## Minimum direct gap and density of crystals of two elements

The minimum direct gap and density of 10 crystals of two elements, calculated at the rev-vdW-DF2 level with VASP 6.6.1, are listed in the table. Unlike the other quantities, the mean atomic mass is fixed by the chemical formula and requires no calculation.

```
crystal  structure  minimum direct gap (eV)  mean atomic mass (u)  density (g/cm³)
GaSe      P6_3/mmc                    0.708                 74.35              4.9
GeS2     CdI2 type                    1.126                 45.58              3.8
PbO         P6_3mc                    1.362                111.60              9.4
Sb2O3         Pmmn                    1.213                 58.30              5.7
HO        P4_12_12                    4.247                  8.50              1.9
SiP          P-3m1                    1.895                 29.53              2.4
HgCl2         R-3m                    2.017                 90.50              5.8
SbP5            Cm                    0.432                 46.10              3.7
ZrI4          P2/c                    1.786                119.76              4.9
WO3         P4/nmm                    0.482                 57.96              6.8
```

The highest density is found for PbO (9.4 g/cm³), the lowest for HO (1.9 g/cm³). Crystals with a higher mean atomic mass tend to show a higher density as well.

An exception is provided by ZrI4 and WO3: ZrI4 has the higher mean atomic mass (119.76 u against 57.96 u), yet its density is lower (4.9 g/cm³ against 6.8 g/cm³). ZrI4 is found to be less dense than WO3, although its atoms are heavier. This is explained by the larger volume per atom of ZrI4, 40.389 Å³ against 14.146 Å³.